## Crystals that contain indium: minimum direct gaps

We calculated the minimum direct gaps of 8 crystals that contain indium with B3PW91, using PySCF 2.15.1. The table collects the results. The geometries come from an earlier relaxation with PBEsol, not from the method used for the values. The mean atomic mass is not a calculated result. It follows from the formula.

```
crystal,structure,mean atomic mass (u),minimum direct gap (eV)
GaInP2,P3m1,62,1.730
GaIn2P3,P3m1,65,1.674
LiInSe2,P-4m2,70,2.430
GaIn2AsP2,Imm2,73,1.639
InP,wurtzite,73,1.791
AlGaIn2As4,P3m1,78,0.938
In4As3P,Amm2,89,0.886
InAlSb2,P-4m2,96,1.559
```

Crystals with a higher mean atomic mass mostly have a smaller minimum direct gap. GaInP2 and LiInSe2 are one counterexample. The mean atomic mass of LiInSe2 (70 u) is higher than that of GaInP2 (62 u), but the minimum direct gap of LiInSe2 (2.430 eV) is larger than that of GaInP2 (1.730 eV).

InP against GaIn2P3 is another exception. InP has the higher mean atomic mass, 73 u against 65 u, yet its minimum direct gap is larger: 1.791 eV against 1.674 eV. Mean minimum direct gap: 1.154 eV for the 3 crystals that contain arsenic, 1.837 eV for all others.